## Calculated volume per atom, formation energy and Young's modulus of crystals that contain mercury

The following data cover 13 crystals that contain mercury. Their volume per atom, formation energy and Young's modulus were calculated with PBEsol, using the unnamed code.

```
crystal              volume per atom (Å³)  formation energy (eV/atom)  Young's modulus (GPa)
Zn2CdHgSe2S2 (Pm)                  23.588                      -0.539                     57
ZnHgS2 (P6_3mc)                    22.113                      -0.477                     60
HgP4 (P2_1/c)                      20.833                       0.028                     54
MgCdHgSe3 (P3m1)                   27.683                      -0.656                     40
Mg2ZnHgTe2S2 (Fmm2)                26.863                      -0.712                     45
Zn5HgTe5S (P3m1)                   27.449                      -0.366                     55
Ca2MgHg3O6 (C2/m)                  15.673                      -1.725                     59
GaCuHg2Te4 (I-4)                   30.338                      -0.190                     50
Ga2HgSe2 (C2/m)                    26.319                      -0.389                     28
Mg3Zn2HgO6 (C2)                    12.611                      -1.841                     96
CdHg2SeS2 (Cmc2_1)                 26.245                      -0.331                     42
Zn2CdHgSe3S (Pm)                   24.413                      -0.507                     55
Li2HgPbTe4 (I-42m)                 32.572                      -0.371                     19
```

On the whole, a higher Young's modulus goes with a smaller volume per atom. GaCuHg2Te4 is an exception: its Young's modulus is higher than that of Ga2HgSe2 (50 GPa against 28 GPa), yet its volume per atom is larger (30.338 Å³ against 26.319 Å³). Another exception is found for Zn5HgTe5S and CdHg2SeS2. Of the two, Zn5HgTe5S has the higher Young's modulus, at 55 GPa against 42 GPa, but its volume per atom (27.449 Å³) is larger than that of CdHg2SeS2 (26.245 Å³). The mean Young's modulus is 61 GPa for the 6 crystals that contain zinc and 42 GPa for the remainder. The values of Young's modulus span the interval between Li2HgPbTe4, with 19 GPa, and Mg3Zn2HgO6, with 96 GPa. Whether every crystal listed here can actually be made is not established by these calculations. Some are known only on paper.